**A table of maximum gap near the Fermi level and maximum atomic spin moment for point defects in crystals that contain nitrogen**

We used VASP with r2SCAN to calculate the maximum gap near the Fermi level and maximum atomic spin moment of 10 point defects in crystals that contain nitrogen, and the table summarizes what came out.

| crystal | crystal structure | defect | max. gap near the Fermi level (eV) | max. spin moment of an atom (μB) |
|---|---|---|---|---|
| GaAlN2 | Cm | Al interstitial, cell of 37 atoms | 1.1 | 0.224 |
| AlN | zinc blende | Mn-doped, cell of 54 atoms | 1.8 | 3.622 |
| MgCN2 | R-3m | far pair of Ge dopants, cell of 64 atoms | 1.8 | 0.298 |
| Al4GaInN6 | Cm | Al vacancy (site 1 of 4), cell of 23 atoms | 1.1 | 0.508 |
| Li4HN | I4_1/a | C-doped, cell of 60 atoms | 1.0 | 0.362 |
| Al2Ga3InN6 | Cm | Ga vacancy (site 3 of 3), cell of 35 atoms | 1.2 | 0.503 |
| CuPN2 | I-42d | Al-doped, cell of 32 atoms | 2.3 | 0.201 |
| Ga4P3N | P-4m2 | P interstitial, cell of 33 atoms | 0.5 | 0.270 |
| Li2PNO2 | Cmc2_1 | N interstitial, cell of 49 atoms | 3.8 | 0.299 |
| ScAlN2 | R3m | Sc vacancy, cell of 27 atoms | 1.7 | 0.559 |

Sorting the crystals by maximum gap near the Fermi level gives no clear ordering of the maximum atomic spin moment. The largest maximum gap near the Fermi level in the table belongs to the N interstitial in Li2PNO2, at 3.8 eV, while the P interstitial in Ga4P3N has the smallest, at 0.5 eV. The 4 crystals that contain gallium have a mean maximum gap near the Fermi level of 1.0 eV, compared with 2.1 eV for the others.